Minimum direct gap, mean nearest-neighbour distance and formation energy for a set of crystals of space group R-3m

The table below gives minimum direct gap, mean nearest-neighbour distance and formation energy for 6 crystals of space group R-3m, calculated with r2SCAN using VASP.

| crystal | minimum direct gap (eV) | mean nearest-neighbour distance (Å) | formation energy (eV/atom) |
|---|---|---|---|
| InTlS2 | 1.6 | 2.80 | -0.701 |
| CoCuO2 | 1.5 | 1.86 | -1.136 |
| YSc2AlN4 | 1.7 | 2.23 | -1.846 |
| Cs2LiInCl6 | 4.0 | 2.76 | -1.955 |
| Y4HfGe3O14 | 4.4 | 1.99 | -3.165 |
| Y4Zr3HfO14 | 3.5 | 2.13 | -3.867 |

The minimum direct gap ranges from 1.5 eV for CoCuO2 to 4.4 eV for Y4HfGe3O14. Across the table, a larger minimum direct gap tends to go with a lower formation energy. Compare InTlS2 with CoCuO2. Although InTlS2 has the larger minimum direct gap (1.6 eV, against 1.5 eV), its formation energy of -0.701 eV/atom is higher than the -1.136 eV/atom of CoCuO2.